Elastic constant C12 and Young's modulus of crystals of space group P3m1: calculated values

The table lists the calculated elastic constant C12 and Young's modulus of 13 crystals of space group P3m1. All values were obtained with PET-OMat-S in UPET.

| crystal | C12 (GPa) | Young's modulus (GPa) |
|---|---|---|
| CuAgAuSn | 81.0 | 30.5 |
| In3Sb2P | 28.7 | 52.6 |
| AlFeAsN | 65.7 | 56.6 |
| Mg4SiSn3P8 | 44.0 | 59.1 |
| Zn6Te2Se3S | 33.4 | 64.4 |
| Ga3InSb2As2 | 34.3 | 70.5 |
| Al2GaSb3 | 29.4 | 72.2 |
| VMnSbAs | 39.1 | 94.8 |
| CoIrRuSi6 | 116.9 | 114.2 |
| Al3NiPt | 97.0 | 193.4 |
| FeNiPt | 143.2 | 220.3 |
| TaV2SiC2 | 122.1 | 335.2 |
| NiIrRu2 | 172.3 | 338.1 |

The elastic constant C12 is highest for NiIrRu2, at 172.3 GPa, and lowest for In3Sb2P, at 28.7 GPa. As a tendency, the crystals with the higher Young's moduli also have the higher elastic constants C12. The tendency does not hold for Al2GaSb3 compared with CuAgAuSn. Although the Young's modulus of Al2GaSb3 is higher, at 72.2 GPa against 30.5 GPa, its elastic constant C12 of 29.4 GPa is lower than the 81.0 GPa of CuAgAuSn. For the 3 crystals that contain nickel, the mean elastic constant C12 is 137.5 GPa. The remaining entries average 59.5 GPa.